### Calculated energy above the bulk, band gap and ionisation energy for sheets that contain thallium

Below you'll find energy above the bulk, band gap and ionisation energy for 9 sheets that contain thallium. These are calculated values (rev-vdW-DF2, run in VASP).

```
crystal	form	energy above the bulk (J/m²)	band gap (eV)	ionisation energy (eV)
TlI	4 layers	0.332	2.08	5.24
Tl4O3	2 layers	0.310	0.98	4.73
Ti2Tl2AsPSe10	2 layers	0.302	0.81	5.81
Tl2O	3 layers	0.294	0.83	4.91
TlGeF3	2 layers	0.237	3.44	6.07
Al2InTlBr8	2 layers	0.233	2.29	6.37
AlTlBr4	2 layers	0.231	2.59	6.65
TlF	2 layers	0.229	3.23	5.83
TlAuI4	single layer	0.225	0.70	6.11
```

The energy above the bulk and the ionisation energy tend to move in opposite directions here. Where the energy above the bulk is higher, the ionisation energy is usually lower. Al2InTlBr8 doesn't fit that tendency. Its energy above the bulk is higher than that of TlF (0.233 J/m² against 0.229 J/m²), yet its ionisation energy is higher (6.37 eV against 5.83 eV). The same thing happens with AlTlBr4 and TlAuI4. The energy above the bulk of AlTlBr4 is higher than that of TlAuI4 (0.231 J/m² vs. 0.225 J/m²), yet its ionisation energy is higher (6.65 eV vs. 6.11 eV). The energy above the bulk ranges from 0.225 J/m² for TlAuI4 up to 0.332 J/m² for TlI.